**Table of surface energy and mean nearest-neighbour distance for films with (100) faces**

This page lists the surface energy and mean nearest-neighbour distance of 7 films with (100) faces. I calculated all values with CHGNet 0.3.0 in the chgnet package.

| crystal | crystal structure | film | surface energy (J/m²) | mean nearest-neighbour distance (Å) |
|---|---|---|---|---|
| SnO2(100) | rutile | 14.5 Å | 0.939 | 2.07 |
| FeNi(100) | P4/nmm | 4.9 Å | 1.849 | 2.44 |
| ZrCuSi2(100) | P4/nmm | 3.7 Å | 1.136 | 2.44 |
| TiSi(100) | Pnma | 16.1 Å | 1.565 | 2.46 |
| MgCdHg3S5(100) | Imm2 | 6.2 Å | 0.182 | 2.50 |
| AlGa2Sb3(100) | Imm2 | 8.8 Å | 0.260 | 2.62 |
| Rb2SiI5Br(100) | I4mm | 3.9 Å | 0.048 | 2.87 |

Crystals with a higher surface energy mostly have a smaller mean nearest-neighbour distance, though not in every case. One case against the trend: for TiSi(100) the surface energy is 1.565 J/m² and the mean nearest-neighbour distance is 2.46 Å, for SnO2(100) the surface energy is 0.939 J/m² and the mean nearest-neighbour distance is 2.07 Å. The higher surface energy here comes with the larger mean nearest-neighbour distance. The largest mean nearest-neighbour distance in the table belongs to Rb2SiI5Br(100) (2.87 Å), the smallest to SnO2(100) (2.07 Å).